Below are the minimum direct gap, density and lattice parameter a of 9 crystals of space group I-42m. None of these numbers are measured. They come from PBEsol+U calculations done in SIESTA 5.4.2.

```
crystal,minimum direct gap (eV),density (g/cm³),a (Å)
CaTiAl2O6,1.6,4.1,5.118
SrTiAl2O6,1.8,4.8,5.187
TiAl2PbO6,1.4,6.6,5.223
BaTiAl2O6,2.0,5.3,5.328
KLaTi2O6,2.3,5.2,5.494
Zr2HfTiS8,0.7,4.6,6.139
Zr2HfTiSe8,0.4,6.2,6.485
Rb3VO8,1.6,3.8,6.955
Rb3TaO8,3.3,4.8,7.052
```

Looking at the minimum direct gap, the range runs from 0.4 eV for Zr2HfTiSe8 up to 3.3 eV for Rb3TaO8. The density does not say much about the minimum direct gap here. The two do not follow any clear pattern.